Computed lattice parameter a and density of crystals of space group P4/mmm that contain sulfur

For 8 crystals of space group P4/mmm that contain sulfur, the table gives the lattice parameter a and density calculated with optB88-vdW in CP2K. The column for mean atomic mass is derived from the formula alone.

```
crystal,a (Å),density (g/cm³),mean atomic mass (u)
MgCdS2,3.8277,4.2,50.2
Mg2TeS,4.0270,3.8,52.1
CdSnS2,4.0508,5.2,73.8
CdPbS2,4.1097,6.5,95.9
Sn2TeS,4.4208,5.4,99.3
ZnPbTeS,4.1306,6.6,108.1
SnPbTeS,4.4794,6.4,121.4
Pb2SeS,4.3637,7.4,131.4
```

As a rule, a larger lattice parameter a goes with a higher mean atomic mass in this table, though not in every case. Not every pair follows this. For Sn2TeS, the lattice parameter a is larger than for ZnPbTeS (4.4208 Å against 4.1306 Å), but the mean atomic mass is lower (99.3 u against 108.1 u).